The table below lists the formation energy and volume per atom of 16 crystals that contain zinc, calculated with PBE in VASP.

```
crystal	formation energy (eV/atom)	volume per atom (Å³)
Zn3BiAs (Cmme)	0.114	24.34
Zn3In (Pmm2)	0.109	18.99
ZrZnSb2 (R3m)	0.032	32.35
Mg14ZnIn (Amm2)	-0.019	22.30
Nd4ZnFe10Ge3 (R-3m)	-0.070	16.65
MgZn5P4 (P-42m)	-0.092	19.11
LiZn (Cmmm)	-0.199	14.72
ZnHg2Te2Se (I-4m2)	-0.265	32.32
Zr3ZnNi2 (Fd-3m)	-0.309	17.02
CaZnAl8Co2 (Cmmm)	-0.346	17.22
Ca3Zn6Bi2As3P (P31m)	-0.505	23.26
Mg5Zn3S8 (R3m)	-1.011	17.58
MgZn3CdO5 (Cm)	-1.579	13.14
Li2ZnO2 (P2_1/c)	-1.629	10.73
ZnCdPt2F12 (P-1)	-1.698	14.11
Ba3Zn3As2TeO14 (P321)	-1.868	15.74
```

- The formation energy is highest for Zn3BiAs (0.114 eV/atom) and lowest for Ba3Zn3As2TeO14 (-1.868 eV/atom).
- There is a tendency for the formation energy to increase along with the volume per atom: crystals with a larger volume per atom mostly have a higher formation energy.
- Not all crystals follow this pattern. The volume per atom is larger for Ca3Zn6Bi2As3P (23.26 Å³) than for Nd4ZnFe10Ge3 (16.65 Å³), whereas the formation energy of Ca3Zn6Bi2As3P (-0.505 eV/atom) is lower than that of Nd4ZnFe10Ge3 (-0.070 eV/atom).
- The trend is also broken by ZnHg2Te2Se relative to Zn3In: despite a larger volume per atom (32.32 Å³ versus 18.99 Å³), ZnHg2Te2Se shows a formation energy of -0.265 eV/atom, which is lower than the 0.109 eV/atom of Zn3In.
- The mean formation energy is -1.692 eV/atom for the 3 crystals that contain oxygen and -0.328 eV/atom for the rest of the set.